# A look at elastic constant C11, bulk modulus and elastic constant C13 in crystals of space group P-6m2

For 8 crystals of space group P-6m2, we calculated the elastic constant C11, bulk modulus and elastic constant C13 with MEAM, using LAMMPS, and gathered the results in the table.

```
crystal,C11 (GPa),bulk modulus (GPa),C13 (GPa)
Al3Co,171,111,81.6
Ti7V,162,113,74.7
CrNi3,301,182,100.5
MnCo3,292,184,123.9
Fe2CoNi,291,194,127.0
Co5Cu,317,194,130.8
FeCo9,315,198,127.7
Co5Pd3,326,208,138.9
```

Here bulk modulus and elastic constant C13 go hand in hand. Where the bulk modulus is higher, the elastic constant C13 is usually higher too. The trend does not hold for Ti7V and Al3Co. With 113 GPa against 111 GPa, Ti7V is the one whose bulk modulus is higher, but its elastic constant C13 is lower (74.7 GPa against 81.6 GPa). No crystal in the table exceeds the bulk modulus of Co5Pd3, at 208 GPa, and none falls below that of Al3Co, at 111 GPa.